The table gives calculated values for 6 point defects in crystals that contain tungsten. It shows the defect formation energy, maximum shift of a host atom and outward shift of the neighbours. We used PET-OMat-S+D3(BJ) in UPET for all of them.

| crystal | crystal structure | defect | defect formation energy (eV) | max. shift of a host atom (Å) | mean outward shift of neighbours (Å) |
|---|---|---|---|---|---|
| WSeS | P-6m2 | S-on-Se antisite (site 1 of 2), cell of 36 atoms | −0.622 | 0.0 | 0.0 |
| W3SeS5 | – | W vacancy (next to 5 S and 1 Se), sheet, cell of 26 atoms | 5.656 | 0.1 | 0.0 |
| WMo3Se2S6 | P-6m2 | Mo vacancy (site 2 of 2), cell of 35 atoms | 6.361 | 0.1 | 0.0 |
| W2Mo2Se3S5 | P3m1 | Se-on-S antisite (site 3 of 5), cell of 36 atoms | 0.559 | 0.0 | 0.0 |
| W2Mo2Se7S | P3m1 | Se-on-Mo antisite (site 2 of 2), cell of 36 atoms | 4.595 | 0.2 | 0.1 |
| WMoSe4 | P-6m2 | Se-on-Mo antisite, −1.2% biaxial strain in the (0001) plane, cell of 24 atoms | 4.807 | 0.4 | 0.1 |

The outward shift of the neighbours and the maximum shift of a host atom tend to rise together. A crystal with a larger outward shift of the neighbours usually has a larger maximum shift of a host atom too.